Results for films with (100) faces: work function and density of states near the Fermi level

We calculated the work function and density of states near the Fermi level of 18 films with (100) faces. The calculations used PBEsol and were run in CP2K. Relaxation of the structures was done earlier, with r2SCAN.

| crystal | crystal structure | film | work function (eV) | DOS within 0.2 eV of the Fermi level (states/eV per atom) |
|---|---|---|---|---|
| Ta6Nb(100) | C2/m | 15.4 Å | 4.3 | 1.283 |
| Nb2Ni(100) | I4/mcm | 9.2 Å | 3.7 | 1.228 |
| Ti3Al2Ga(100) | C2/m | 16.9 Å | 3.9 | 1.025 |
| HfCoNiSi2(100) | P4/nmm | 5.5 Å | 4.7 | 0.934 |
| LaMg2Zn2(100) | I4/mmm | 6.5 Å | 3.3 | 0.854 |
| Al4CoNiRu2(100) | I4/mmm | 6.2 Å | 5.1 | 0.833 |
| Y2Ni2Ge(100) | Immm | 4.1 Å | 3.4 | 0.824 |
| Nb2Mo3(100) | C2/m | 13.0 Å | 4.2 | 0.729 |
| HfCo4Ge6(100) | I-42m | 9.2 Å | 4.5 | 0.688 |
| CaCu2O3(100) | Pmmn | 6.1 Å | 4.0 | 0.664 |
| LuCoCuP2(100) | I-4m2 | 5.6 Å | 4.3 | 0.633 |
| NbAl5Ni2(100) | I4/mmm | 3.9 Å | 4.4 | 0.554 |
| NiSi(100) | Pmmn | 8.8 Å | 5.0 | 0.401 |
| PdRuSiGe(100) | P2_1 | 9.6 Å | 4.4 | 0.371 |
| BaPt4Si4(100) | I4/m | 12.7 Å | 4.4 | 0.355 |
| NbO2(100) | C2/m | 18.4 Å | 2.9 | 0.313 |
| NaAlGe(100) | P4/nmm | 6.2 Å | 3.8 | 0.306 |
| RuB2(100) | Pmmn | 8.5 Å | 5.2 | 0.287 |

- Here the density of states near the Fermi level and the work function seem unrelated. Neither tracks the other in a clear way.
- Of all crystals in the table, Ta6Nb(100) has the highest density of states near the Fermi level and RuB2(100) the lowest.
- Al4CoNiRu2(100) and Y2Ni2Ge(100) are close in density of states near the Fermi level, at 0.833 states/eV per atom and 0.824 states/eV per atom. In work function they are far apart, at 5.1 eV and 3.4 eV.